## Calculated Fermi velocities of crystals of space group P4mm

Using VASP with r2SCAN+rVV10, the Fermi velocities were calculated for 6 crystals of space group P4mm, and the results are gathered in the table. The crystal structures had been relaxed beforehand with rev-vdW-DF2. Unlike the other columns, the mean atomic mass comes from the formula alone rather than from the calculations.

| crystal | mean atomic mass (u) | mean Fermi velocity (×10⁵ m/s) |
|---|---|---|
| MgCuO2 | 30 | 6.523 |
| CuPbO2 | 76 | 5.566 |
| ZnCdSe2 | 84 | 4.677 |
| CuSnO2 | 54 | 4.622 |
| Fe2TeSe | 80 | 3.557 |
| Fe2PCl | 45 | 3.205 |

No obvious connection between the Fermi velocity and the mean atomic mass emerges from these values. On average, the Fermi velocity comes to 5.570 ×10⁵ m/s for the 3 crystals that contain oxygen and to 3.813 ×10⁵ m/s for the others. Compare ZnCdSe2 (Fermi velocity 4.677 ×10⁵ m/s, mean atomic mass 84 u) with CuSnO2 (Fermi velocity 4.622 ×10⁵ m/s, mean atomic mass 54 u): nearly equal in Fermi velocity, yet clearly apart in mean atomic mass.